# Computed birefringence and minimum optical phonon frequency, crystals of two elements

Given: the birefringence and minimum optical phonon frequency of 6 crystals of two elements, as calculated with PBEsol in the unnamed plane-wave code.

| crystal | structure | birefringence, extraordinary less ordinary index | min. optical phonon at Γ (cm⁻¹) |
|---|---|---|---|
| CaF2 | P4/mmm | 0.0549 | 29 |
| BeO | wurtzite | 0.0186 | 324 |
| SiO2 | P3_121 | 0.0104 | 120 |
| Ge3N4 | I-43d | 0.0000 | 144 |
| La2O3 | Ia-3 | 0.0000 | 75 |
| HfO2 | P4_2/nmc | -0.1112 | 78 |

At 324 cm⁻¹, the minimum optical phonon frequency of BeO is the highest. At 29 cm⁻¹, that of CaF2 is the lowest. Here the minimum optical phonon frequency does not follow the birefringence in any clear pattern.